This memo collects calculated work function and maximum atomic spin moment for 8 single layers. The calculations were run with optB86b-vdW in VASP. Before these calculations, the structures were relaxed with PBEsol.

| crystal | work function (eV) | max. spin moment of an atom (μB) |
|---|---|---|
| MnCoBr4 | 5.8 | 4.29 |
| MnPSe3 | 4.9 | 3.98 |
| MnFeP2Se6 | 4.9 | 3.84 |
| VFeCl6 | 6.3 | 3.67 |
| CoNiBr4 | 5.9 | 2.34 |
| CoPdBr4 | 5.5 | 2.27 |
| CoPtBr4 | 5.1 | 2.16 |
| V3SnS8 | 5.8 | 0.94 |

The 3 crystals that contain manganese have a mean work function of 5.2 eV. For the others, the mean is 5.7 eV. No consistent pattern links the maximum atomic spin moment to the work function here.